## Table of work function and density of states near the Fermi level for films that contain yttrium

For 10 films that contain yttrium, the work function and density of states near the Fermi level were calculated with PBE using SIESTA 5.4.2. The results are given in the table. All crystal structures were relaxed beforehand with PBEsol.

| crystal | crystal structure | film | work function (eV) | DOS within 0.2 eV of the Fermi level (states/eV per atom) |
|---|---|---|---|---|
| YSc(11-20) | WC type | 3.4 Å | 1.9 | 3.00 |
| YSc2N3(110) | I4/mmm | 9.3 Å | 2.9 | 0.02 |
| YAl3(0001) | P6_3/mmc | 9.1 Å | 3.5 | 0.67 |
| Y2In(10-10) | P6_3/mmc | 4.6 Å | 2.7 | 1.10 |
| YNi2B2C(100) | I4/mmm | 5.3 Å | 3.8 | 0.51 |
| Y2CO(10-10) | R-3m | 4.0 Å | 2.2 | 0.51 |
| LuYInNi2(010) | Amm2 | 7.7 Å | 3.0 | 0.81 |
| YRh(110) | CsCl type | 4.8 Å | 2.8 | 0.57 |
| LaYAl6(11-20) | P-6m2 | 16.1 Å | 3.3 | 0.43 |
| YAgSi(10-10) | P-62m | 18.0 Å | 2.5 | 0.22 |

Within this table, the work function cannot be inferred from the density of states near the Fermi level. The two show no clear trend. YSc(11-20) has the highest density of states near the Fermi level of all entries, 3.00 states/eV per atom, while YSc2N3(110) has the lowest density of states near the Fermi level, 0.02 states/eV per atom.